Crystals of space group C2/c: minimum direct gaps

This file holds minimum direct gaps for 13 crystals of space group C2/c. The values come from r2SCAN calculations run in GPAW 26.7.0. The crystal structures were relaxed with PBEsol before these calculations. The mean atomic mass is not a calculated result. It follows from the formula.

| crystal | mean atomic mass (u) | minimum direct gap (eV) |
|---|---|---|
| CO2 | 15 | 7.913 |
| SiO2 | 20 | 6.382 |
| NaVO3 | 24 | 3.626 |
| NaSi | 26 | 1.625 |
| TiGe2O6 | 32 | 3.713 |
| TaAlO4 | 45 | 3.838 |
| Cu2GeO2 | 46 | 1.503 |
| SnO2 | 50 | 1.807 |
| KFeSe2 | 63 | 1.096 |
| Ba2ZnO3 | 65 | 3.546 |
| Cu2PbO2 | 73 | 0.907 |
| Ba2HgO3 | 87 | 1.718 |
| KFeTe2 | 88 | 0.765 |

As a rule of thumb, a larger minimum direct gap comes with a lower mean atomic mass in this table. Some crystals do not follow it. The trend does not hold for Ba2ZnO3 and NaSi. Minimum direct gap: 3.546 eV for Ba2ZnO3, 1.625 eV for NaSi. Mean atomic mass: 65 u for Ba2ZnO3, 26 u for NaSi. So Ba2ZnO3 has the larger minimum direct gap, but its mean atomic mass is higher. Likewise, Ba2HgO3 has a larger minimum direct gap than KFeSe2, 1.718 eV against 1.096 eV, but a higher mean atomic mass, 87 u against 63 u. For the 10 crystals that contain oxygen, the minimum direct gap averages 3.495 eV. For the remaining crystals it averages 1.162 eV.